## Results: degree of spin polarisation near the Fermi level and density of states near the Fermi level for crystals of two elements

The table below lists the degree of spin polarisation near the Fermi level and density of states near the Fermi level of 8 crystals of two elements, which I calculated with LDA in FLEUR MaX-R8.1. The geometries come from an earlier relaxation with PBEsol. Unlike the other columns, the mean atomic mass follows directly from the formula.

| crystal | structure | degree of spin polarisation (%) | mean atomic mass (u) | DOS within 0.2 eV of the Fermi level (states/eV per atom) |
|---|---|---|---|---|
| YCo5 | P6/mmm | 64 | 63.93 | 1.758 |
| NiPt2 | CdI2 type | 37 | 149.62 | 1.722 |
| FeNi3 | R-3m | 49 | 57.98 | 1.367 |
| AlCo3 | Pmmn | 56 | 50.95 | 1.323 |
| HfFe2 | cubic Laves | 9 | 96.73 | 1.298 |
| Fe4Ni3 | I4mm | 2 | 57.07 | 1.048 |
| MnNi | CsCl type | 45 | 56.82 | 0.964 |
| CoCu5 | C2/m | 57 | 62.78 | 0.887 |

The degree of spin polarisation near the Fermi level ranges from 2 % for Fe4Ni3 to 64 % for YCo5. The degree of spin polarisation near the Fermi level and the density of states near the Fermi level do not appear to be related in any clear way here. The 3 crystals that contain iron have a mean degree of spin polarisation near the Fermi level of 20 %, the others one of 52 %. AlCo3 and CoCu5 have nearly the same degree of spin polarisation near the Fermi level (56 % and 57 %) but clearly different densities of states near the Fermi level: 1.323 states/eV per atom and 0.887 states/eV per atom.